I have now computed Debye temperature and effective electron mass for 13 crystals that contain aluminium with LDA, running CP2K 2026.2, and the results are collected in the following table.

| crystal | structure | elastic Debye temperature (K) | electron mass (mₑ) |
|---|---|---|---|
| AlGa2InSb4 | Pm | 253.63 | 0.02 |
| Al2InSb2As | Cm | 276.58 | 0.07 |
| ZnAlGaSe4 | I-4 | 279.89 | 0.15 |
| Al2Ga2Sb3As | R3m | 296.51 | 0.09 |
| Al3Sb2As | Imm2 | 321.87 | 0.35 |
| Al2SbAs | R3m | 335.04 | 0.11 |
| GaAlAs2 | P-4m2 | 364.27 | 0.07 |
| Al2Ga2SbP3 | Pm | 409.00 | 0.25 |
| ScAlSb2O6 | R3m | 412.30 | 0.45 |
| Al3Ga2InP6 | P31m | 443.41 | 0.30 |
| GaAlP2 | R3m | 485.95 | 0.32 |
| AlP | zinc blende | 552.52 | 0.31 |
| Al3BiO6 | R3 | 610.02 | 0.58 |

Among these results, AlGa2InSb4 has the lowest Debye temperature (253.63 K) and Al3BiO6 the highest Debye temperature (610.02 K). On the whole, a higher Debye temperature is mostly found in the crystals whose effective electron mass is larger.

The trend does not hold for ZnAlGaSe4 and GaAlAs2. Although the effective electron mass of ZnAlGaSe4 is larger (0.15 mₑ compared with 0.07 mₑ), its Debye temperature of 279.89 K is lower than the 364.27 K of GaAlAs2. Among the crystals that contain antimony, 7 in all, the Debye temperature averages 329.28 K, against 456.01 K for the others.